The change in volume per atom, density of states near the Fermi level and distance to the site's neighbours of 12 point defects in crystals that contain tantalum were calculated with r2SCAN+D3(BJ), using the unnamed plane-wave code, and are collected in the table.

```
crystal	crystal structure	defect	change in volume (%)	DOS within 0.4 eV of the Fermi level (states/eV per atom)	mean distance to neighbours (Å)
BaSrTa2O6	P4/mmm	N-doped, cell of 40 atoms	0.1	0.225	1.948
Ba3TiTa2O9	P-3m1	N-doped, cell of 45 atoms	0.0	0.230	1.977
TaMo3S8	P-6m2	12.5% N	-4.5	0.060	2.035
TaIrO4	Pmn2_1	25% Sb	2.7	0.262	2.231
HfTaNbC3	I4mm	Sn-doped, cell of 30 atoms	1.2	0.271	2.286
TaW2MoS8	Pmm2	25% Nb	1.0	0.306	2.446
TaSe2	R3m	25% P	-3.6	0.387	2.447
TiTaMo2S8	Pmm2	As-doped, cell of 48 atoms	0.2	0.454	2.676
Ta2Sn3Se10	C2/m	In-doped, cell of 30 atoms	0.2	0.257	2.744
TaS2	R-3m	Bi-doped, cell of 24 atoms	3.0	0.464	2.946
Ta2Si	I4/mcm	Mo-doped, cell of 24 atoms	-0.6	0.560	2.991
Ta2W2TeS7	P3m1	Bi-doped, cell of 36 atoms	0.4	0.296	3.104
```

The extremes of distance to the site's neighbours are Bi-doped Ta2W2TeS7 with 3.104 Å and N-doped BaSrTa2O6 with 1.948 Å. On the whole, the distance to the site's neighbours is larger where the density of states near the Fermi level is higher. Compare TaW2MoS8 with 25% Nb with In-doped Ta2Sn3Se10: the density of states near the Fermi level is 0.306 states/eV per atom and 0.257 states/eV per atom respectively, so TaW2MoS8 with 25% Nb has the higher density of states near the Fermi level, yet its distance to the site's neighbours is smaller (2.446 Å against 2.744 Å). With almost equal densities of states near the Fermi level, 0.262 states/eV per atom for TaIrO4 with 25% Sb and 0.257 states/eV per atom for In-doped Ta2Sn3Se10, the two still differ clearly in distance to the site's neighbours (2.231 Å, 2.744 Å). The 3 crystals that contain oxygen have a mean distance to the site's neighbours of 2.052 Å. The others average 2.631 Å.